**Results for crystals of space group P3m1: formation energy, volume per atom and refractive index**

The table lists the formation energy, volume per atom and refractive index of 9 crystals of space group P3m1, calculated with PBE in VASP 6.6.1.

| crystal | formation energy (eV/atom) | volume per atom (Å³) | long-wavelength refractive index |
|---|---|---|---|
| Mg4TeSe2S | -1.18 | 27.594 | 2.189 |
| Ca2Zn2SeS3 | -1.25 | 26.348 | 2.246 |
| Mg2SeS | -1.33 | 24.904 | 2.084 |
| Mg3Zn2CdS6 | -1.07 | 22.566 | 2.223 |
| CsRbHfF6 | -3.47 | 19.680 | 1.472 |
| LuInO3 | -2.51 | 12.776 | 2.225 |
| CuScO2 | -2.21 | 11.973 | 2.490 |
| ScAl2GaN4 | -1.17 | 11.890 | 2.362 |
| Si5SnC6 | 0.00 | 11.423 | 2.754 |

A larger volume per atom mostly goes with a lower refractive index. The tendency does not hold for Ca2Zn2SeS3 compared with CsRbHfF6. With volume per atom values of 26.348 Å³ and 19.680 Å³, their refractive indices are 2.246 and 1.472, so the refractive index of Ca2Zn2SeS3 is higher. The highest refractive index in the table is found for Si5SnC6 (2.754), the lowest for CsRbHfF6 (1.472). It is known that PBE usually gives slightly too large volumes and, as a result, slightly too low densities.